## Calculated mean nearest-neighbour distance and surface energy, films that contain antimony

Below: mean nearest-neighbour distance and surface energy for 15 films that contain antimony, as calculated with PET-OMat-S+D3(BJ) in UPET.

| crystal | crystal structure | film | mean nearest-neighbour distance (Å) | surface energy (J/m²) |
|---|---|---|---|---|
| LuY2Ni3Sb3(11-20) | P3m1 | 4.5 Å | 2.5350 | 1.54 |
| Ga2In3Sb2As3(11-20) | R3m | 4.4 Å | 2.5721 | 0.52 |
| BiSbSe3(010) | Cc | 11.2 Å | 2.6985 | 0.33 |
| AlIn4Sb3As2(11-20) | R3m | 9.0 Å | 2.6759 | 0.58 |
| InBSbP(11-20) | P3m1 | 5.8 Å | 2.1525 | 0.76 |
| RhSb2(001) | P2_1/c | 9.0 Å | 2.5703 | 1.24 |
| Ga4InSbAs4(11-20) | R3m | 4.1 Å | 2.4710 | 0.60 |
| CdSnSbP(11-20) | R3m | 6.6 Å | 2.5803 | 0.63 |
| TaNbSb2(010) | Imm2 | 3.7 Å | 2.7323 | 1.74 |
| Ga3SbAs2(100) | I-4m2 | 6.3 Å | 2.5057 | 0.75 |
| Ga6Sb2AsP3(100) | C2 | 18.4 Å | 2.4233 | 0.73 |
| ZnSnSb2(110) | I-42d | 9.0 Å | 2.6910 | 0.62 |
| GaIn2Sb3(100) | I-4m2 | 4.5 Å | 2.7429 | 0.50 |
| RhSb3(110) | Im-3 | 9.8 Å | 2.5751 | 1.28 |
| Hf2InPt2Sb(110) | I-42d | 8.9 Å | 2.6861 | 2.02 |

At the top of the range for mean nearest-neighbour distance stood GaIn2Sb3(100) with 2.7429 Å, and at the bottom stood InBSbP(11-20) with 2.1525 Å. No clear relation between the mean nearest-neighbour distance and the surface energy was seen in this table.